Listed below are 11 crystals of space group Pmm2 that contain phosphorus with their mean nearest-neighbour distance and density, as obtained from PET-OMat-S calculations in UPET. Unlike the other columns, the mean atomic mass is determined by the composition alone and does not come from the calculations.

| crystal | mean nearest-neighbour distance (Å) | mean atomic mass (u) | density (g/cm³) |
|---|---|---|---|
| Ga6Sb5P | 2.5893 | 88.2 | 5.2 |
| ZnSnSbP | 2.5372 | 84.2 | 5.0 |
| Al2In2SbAsP2 | 2.5113 | 67.8 | 4.3 |
| AlGaIn2SbP3 | 2.4944 | 67.6 | 4.4 |
| AlTlAsP | 2.4921 | 84.3 | 5.4 |
| AlInAsP | 2.4754 | 61.9 | 4.1 |
| Ga3InSbP3 | 2.4577 | 67.3 | 4.6 |
| Al5GaAs5P | 2.4503 | 50.9 | 3.7 |
| TaCrMo2P4 | 2.4296 | 68.6 | 8.0 |
| AlGaAsP | 2.4174 | 50.7 | 3.8 |
| Al3BAsP3 | 2.2794 | 32.4 | 2.8 |

- Of all entries, Ga6Sb5P has the largest mean nearest-neighbour distance, at 2.5893 Å, and Al3BAsP3 the smallest, at 2.2794 Å.
- A tendency is seen for the mean nearest-neighbour distance to be larger where the mean atomic mass is higher.
- Against this tendency, the mean nearest-neighbour distance of TaCrMo2P4 (2.4296 Å) is smaller than that of AlInAsP (2.4754 Å), even though the mean atomic mass of TaCrMo2P4 (68.6 u) is higher than that of AlInAsP (61.9 u).
- An additional exception is observed when AlTlAsP is compared with Al2In2SbAsP2. The mean atomic mass of AlTlAsP is higher (84.3 u against 67.8 u), whereas its mean nearest-neighbour distance (2.4921 Å) is smaller than that of Al2In2SbAsP2 (2.5113 Å).
- A steady rise of the mean nearest-neighbour distance is found along the series AlGaAsP 2.4174 Å, AlInAsP 2.4754 Å, AlTlAsP 2.4921 Å, in which a single element is replaced by the next one down its group.